## Computed density and volume per atom for crystals of space group Pm that contain nitrogen

We calculated the density and volume per atom of 10 crystals of space group Pm that contain nitrogen with PBEsol, using VASP, and collected the results in this table. The mean atomic mass is taken from the formula rather than from the calculations.

```json
[
  {"crystal": "Hf4Nb2C3N3", "density (g/cm³)": 11.84, "mean atomic mass (u)": 81.5, "volume per atom (Å³)": 11.424},
  {"crystal": "AlGaIn2N4", "density (g/cm³)": 6.04, "mean atomic mass (u)": 47.8, "volume per atom (Å³)": 13.144},
  {"crystal": "Si2GeN4", "density (g/cm³)": 3.96, "mean atomic mass (u)": 26.4, "volume per atom (Å³)": 11.068},
  {"crystal": "Ta2RuCN2", "density (g/cm³)": 12.40, "mean atomic mass (u)": 83.8, "volume per atom (Å³)": 11.227},
  {"crystal": "Y3Sc6GaN10", "density (g/cm³)": 5.13, "mean atomic mass (u)": 37.3, "volume per atom (Å³)": 12.069},
  {"crystal": "SiGePbN4", "density (g/cm³)": 6.73, "mean atomic mass (u)": 52.0, "volume per atom (Å³)": 12.819},
  {"crystal": "Hf3Si3N8", "density (g/cm³)": 6.63, "mean atomic mass (u)": 52.3, "volume per atom (Å³)": 13.098},
  {"crystal": "TiTaWN3", "density (g/cm³)": 12.53, "mean atomic mass (u)": 75.8, "volume per atom (Å³)": 10.040},
  {"crystal": "ScGa3N4", "density (g/cm³)": 5.34, "mean atomic mass (u)": 38.8, "volume per atom (Å³)": 12.063},
  {"crystal": "AlGaIn4N6", "density (g/cm³)": 6.35, "mean atomic mass (u)": 53.3, "volume per atom (Å³)": 13.939}
]
```

There is a general tendency here: the mean atomic mass is mostly higher where the density is higher. Not every pair fits. The density of SiGePbN4 is higher than that of AlGaIn4N6 (6.73 g/cm³ against 6.35 g/cm³), and still the mean atomic mass of SiGePbN4 is lower (52.0 u against 53.3 u). The volume per atom explains why AlGaIn4N6 is less dense than SiGePbN4 despite its heavier atoms: 13.939 Å³ for AlGaIn4N6 against 12.819 Å³ for SiGePbN4. With density equal to mean atomic mass over volume per atom, the extra room wins out over the higher mass. On average, the density is 5.71 g/cm³ for the 4 crystals that contain gallium and 9.02 g/cm³ for the rest.